# Crystals of three elements compared by minimum optical phonon frequency and elastic constant C11

The table below lists the minimum optical phonon frequency and elastic constant C11 of 10 crystals of three elements, all calculated with MACE-MPA-0 in MACE.

\begin{tabular}{lrrr}
\hline
crystal & structure & min. optical phonon at Γ (cm⁻¹) & C11 (GPa) \\
\hline
Ir8Si7Ge & R3 & 89.5 & 423.9 \\
AlGaO3 & R3m & 165.1 & 342.0 \\
NaTaO3 & R3c & 69.2 & 245.6 \\
AlGa2N3 & I-4m2 & 163.9 & 328.9 \\
CsHgCl3 & cubic perovskite & 37.2 & 45.1 \\
InAgBi2 & P-6m2 & 33.3 & 48.8 \\
Ge3Se2S & P-3m1 & -55.1 & 106.0 \\
Fe6CoNi5 & P4/mmm & 97.7 & 210.6 \\
CaCuO2 & P4/mmm & 104.7 & 275.9 \\
HfSnTe4 & I-4 & 33.8 & 16.6 \\
\hline
\end{tabular}

Crystals with a higher minimum optical phonon frequency mostly have a higher elastic constant C11 as well, although this is a tendency rather than a strict rule. A counterexample is found in AlGa2N3 and Ir8Si7Ge: 163.9 cm⁻¹ against 89.5 cm⁻¹ in minimum optical phonon frequency, so AlGa2N3 has the higher minimum optical phonon frequency, but 328.9 GPa against 423.9 GPa in elastic constant C11, so its elastic constant C11 is lower. The minimum optical phonon frequency ranges from -55.1 cm⁻¹ for Ge3Se2S to 165.1 cm⁻¹ for AlGaO3.

A frequency printed with a minus sign in this table is not a real negative frequency. It marks an imaginary one, and that is the sign that the structure is unstable in this form.